## Computed layer spacing and mean nearest-neighbour distance of sheets that contain antimony

Calculations with MACE-MPA-0+D3(BJ) in MACE 0.3.16 supplied the layer spacing and mean nearest-neighbour distance shown for the 11 sheets that contain antimony in this table.

| crystal | form | layer spacing (Å) | mean nearest-neighbour distance (Å) |
|---|---|---|---|
| ScSbTeSe2 | parallel, Te over Sb | 9.7467 | 2.80 |
| Sb4Se5S | 2 layers | 6.1379 | 2.65 |
| Bi3SbTe6 | 2 layers | 10.1832 | 3.06 |
| Sb2Te2Se | 3 layers | 9.6334 | 2.95 |
| BiSbTeSe2 | parallel, Se over Te | 9.6429 | 2.91 |
| BiSb3Te3Se3 | 2 layers | 9.7870 | 2.90 |
| BiSbTe2Se | turned 180°, Te over Bi | 10.0296 | 2.98 |
| BiSb5Te9 | 2 layers | 10.0125 | 3.03 |
| InSbTe2S | 2 layers | 9.7104 | 2.85 |
| GaSbTeSe2 | 2 layers | 9.3861 | 2.74 |
| InBi4SbTe9 | 2 layers | 10.1095 | 3.04 |

The largest layer spacing in the set belongs to Bi3SbTe6 (10.1832 Å), and the smallest belongs to Sb4Se5S (6.1379 Å). Crystals with a larger mean nearest-neighbour distance tend to have a larger layer spacing as well, though the trend is not strict. Compare Sb2Te2Se with ScSbTeSe2. The former has the larger mean nearest-neighbour distance, 2.95 Å against 2.80 Å, but its layer spacing is smaller, 9.6334 Å against 9.7467 Å. Taking only the 6 crystals that contain bismuth, the layer spacing averages 9.9608 Å, whereas the others average 8.9229 Å.